This table gives the lattice parameter a and minimum direct gap of 10 crystals of space group P3m1 that contain tellurium. The values come from LDA calculations run in Quantum ESPRESSO.

| crystal | a (Å) | minimum direct gap (eV) |
|---|---|---|
| Mg4Te3Se | 4.43 | 1.9 |
| Zn2BeTeSe2 | 3.94 | 1.3 |
| CdPbTe2 | 4.53 | 1.3 |
| BaBeTe2 | 4.30 | 1.0 |
| CdPbTeSe | 4.29 | 1.0 |
| WMoTe3Se | 3.43 | 0.8 |
| ZnCdTe2 | 4.37 | 0.7 |
| MgZnHgTe3 | 4.43 | 0.4 |
| CaZnHgTe3 | 4.47 | 0.4 |
| Ga4TeSeS2 | 3.71 | 0.3 |

- In this table, the lattice parameter a does not follow the minimum direct gap in any clear way.
- Split the table by whether the crystals contain selenium. The 5 that do have a mean lattice parameter a of 3.96 Å. The others average 4.42 Å.
- The lattice parameter a ranges from 3.43 Å for WMoTe3Se to 4.53 Å for CdPbTe2.